Calculations with PBE in VASP supply the mean nearest-neighbour distance, minimum optical phonon frequency and maximum zone-centre phonon frequency without LO shift of 14 crystals that contain silver, and the table collects the results.

```
crystal,structure,mean nearest-neighbour distance (Å),min. optical phonon at Γ (cm⁻¹),"max. phonon at Γ, no LO shift (cm⁻¹)"
Zr2Ag,I4/mmm,3.0404,113,196.8
Ag3I2Br,P-6m2,3.0200,-32,105.1
MgCd2Ag,Heusler,2.9708,92,189.5
FeAg3,Cu3Au type,2.8741,101,173.6
Mg2AgAu,Heusler,2.8669,75,241.3
LiAlAg2,P4/mmm,2.7461,82,353.1
AlAg,Pmmn,2.7183,91,277.0
InAgS2,R-3m,2.7034,56,252.1
Ta2Ag,I4/mcm,2.6789,-36,315.0
AgAsS2,R-3m,2.6471,-46,255.2
Li4InAg3S4,P-43m,2.6209,20,308.4
AgCl,wurtzite,2.6176,21,191.2
TaNbAg2O6,P4/mmm,2.1609,-170,867.0
LaAgO2,R-3m,2.1518,83,549.8
```

The two ends of the table in mean nearest-neighbour distance are Zr2Ag, with 3.0404 Å, and LaAgO2, with 2.1518 Å, the former having the largest mean nearest-neighbour distance and the latter the smallest mean nearest-neighbour distance. The table suggests that the maximum zone-centre phonon frequency without LO shift runs against the mean nearest-neighbour distance, so that a larger mean nearest-neighbour distance generally goes along with a lower maximum zone-centre phonon frequency without LO shift. Compare LiAlAg2 with AgCl: LiAlAg2 has the larger mean nearest-neighbour distance, 2.7461 Å against 2.6176 Å, while its maximum zone-centre phonon frequency without LO shift of 353.1 cm⁻¹ is higher than the 191.2 cm⁻¹ of AgCl. A close similarity in mean nearest-neighbour distance does not guarantee one in maximum zone-centre phonon frequency without LO shift. TaNbAg2O6 (2.1609 Å) and LaAgO2 (2.1518 Å) are a case in point, with a maximum zone-centre phonon frequency without LO shift of 867.0 cm⁻¹ and 549.8 cm⁻¹. Any mode listed here with a negative frequency is in fact imaginary, and so the structure, in the form tabulated, is not a stable one.